Volume per atom and formation energy of crystals of space group Cmmm

For 8 crystals of space group Cmmm, the volume per atom and formation energy given here were computed with r2SCAN, using the unnamed plane-wave code.

| crystal | volume per atom (Å³) | formation energy (eV/atom) |
|---|---|---|
| NbPO4 | 9.47 | −2.1641 |
| W2MoS9 | 27.65 | −0.1049 |
| W2MoO9 | 14.91 | −2.1632 |
| Al3RhRu2 | 13.22 | −0.8959 |
| HfNbO4 | 12.24 | −3.1849 |
| W2MoSe9 | 32.23 | 0.1284 |
| MnCd2Re5Ge4 | 17.84 | 0.3090 |
| TaBiO4 | 14.15 | −2.2342 |

On the whole, the formation energy follows the volume per atom. Where the volume per atom is larger, the formation energy is usually higher too. Among the crystals that break the pattern are W2MoS9 and MnCd2Re5Ge4, where a larger volume per atom for W2MoS9 (27.65 Å³ against 17.84 Å³) goes with a lower formation energy (−0.1049 eV/atom against 0.3090 eV/atom). Replacing one element by the next one down its group raises the volume per atom at every step: W2MoO9 14.91 Å³, W2MoS9 27.65 Å³, W2MoSe9 32.23 Å³. At 32.23 Å³, the volume per atom of W2MoSe9 is the largest listed, whereas that of NbPO4, at 9.47 Å³, is the smallest.